### Calculated change in volume per atom and density of states near the Fermi level of point defects in crystals that contain silver

The table below lists the change in volume per atom and density of states near the Fermi level of 14 point defects in crystals that contain silver, all of which I calculated with r2SCAN in the unnamed code.

| crystal | crystal structure | defect | change in volume (%) | DOS within 0.4 eV of the Fermi level (states/eV per atom) |
|---|---|---|---|---|
| Ca2In8Ag | P4/mmm | Zn-doped, cell of 44 atoms | -1.0 | 0.40 |
| AgAu2Pt3 | C2 | 8.33% Li | -0.6 | 0.65 |
| TaAgS3 | Cmcm | 8.33% P | -0.6 | 0.17 |
| Zn3Ag3Sn2 | Pmm2 | Cd-doped, cell of 32 atoms | -0.5 | 0.27 |
| AgBF5 | P4/n | 2.5% O | -0.4 | 0.19 |
| AgPt3 | Cu3Au type | Ir-doped, cell of 32 atoms | -0.2 | 0.80 |
| BaAg2Ge2 | I4/mmm | 10% Ga | 0.1 | 0.37 |
| Ti2CuAg | P4mm | Nb-doped, cell of 32 atoms | 0.4 | 0.57 |
| InAg3 | Cu3Au type | Cd-doped, cell of 32 atoms | 0.7 | 0.29 |
| LaAl3Ag | I4mm | Sn-doped, cell of 45 atoms | 0.8 | 0.28 |
| Ag5Pb2O6 | P-31m | Bi-doped, cell of 26 atoms | 1.0 | 0.06 |
| Al4CoAg | R-3m | Pd-doped, cell of 24 atoms | 1.8 | 0.44 |
| Ag | fcc | Lu-doped, cell of 27 atoms | 1.8 | 0.30 |
| Al2CoAg | P4/mmm | Sn-doped, cell of 32 atoms | 2.0 | 0.23 |

For these crystals, knowing the change in volume per atom does not tell me much about the density of states near the Fermi level.